# Crystals of space group I4/mcm: mean nearest-neighbour distance and density

The table below covers 6 crystals of space group I4/mcm. For each one it gives the mean nearest-neighbour distance and density as I computed them with optB88-vdW in SIESTA 5.4.2.

```
crystal   mean nearest-neighbour distance (Å)  density (g/cm³)
In2Ir                                   2.843            11.24
Zr2Ni                                   2.701             7.35
La3In4Ge                                3.072             6.82
Na2In                                   3.221             2.81
La3GaIn4                                3.093             6.76
Na2Li                                   3.249             0.93
```

The mean nearest-neighbour distance and the density run against each other fairly well: a larger mean nearest-neighbour distance mostly means a lower density, with some exceptions. I'd point to In2Ir and Zr2Ni as one exception. The mean nearest-neighbour distance is 2.843 Å for In2Ir and 2.701 Å for Zr2Ni, while the density is 11.24 g/cm³ for In2Ir and 7.35 g/cm³ for Zr2Ni, so the density of In2Ir is higher despite its larger mean nearest-neighbour distance. I get the largest mean nearest-neighbour distance for Na2Li, 3.249 Å, and the smallest mean nearest-neighbour distance for Zr2Ni, 2.701 Å.